## Crystals that contain copper, with calculated net spin moment per atom and density of states near the Fermi level

For 10 crystals that contain copper, the net spin moment per atom and density of states near the Fermi level were calculated with PBEsol, using FLEUR MaX-R8.1. The results are given in the following table. Before these calculations, the structures were relaxed with PBE, which is not the method used here.

| crystal | net moment per atom (μB) | DOS within 0.2 eV of the Fermi level (states/eV per atom) |
|---|---|---|
| MnCuAs (P4/nmm) | 0.0 | 0.29 |
| K2FeCuH6 (P4/mmm) | 0.2 | 0.44 |
| FeCuP (P-62m) | 0.6 | 0.54 |
| CoCu2Sn (P4/mmm) | 0.0 | 0.71 |
| Co2Cu4PdPt (P4mm) | 0.5 | 0.76 |
| CoCu (Cmme) | 0.9 | 0.85 |
| Fe2CoCu (P2/m) | 1.7 | 0.87 |
| FeCu (I4_1/amd) | 1.2 | 0.89 |
| CoCuPt (P3m1) | 0.7 | 0.97 |
| Co2CuRu (P-6m2) | 0.6 | 0.98 |

The data show that a higher density of states near the Fermi level is usually found alongside a larger net spin moment per atom. Against the tendency, Fe2CoCu shows a larger net spin moment per atom than Co2CuRu (1.7 μB against 0.6 μB) together with a lower density of states near the Fermi level (0.87 states/eV per atom against 0.98 states/eV per atom). Averaged over the 4 crystals that contain iron, the net spin moment per atom is 0.9 μB, against 0.5 μB for the remaining crystals.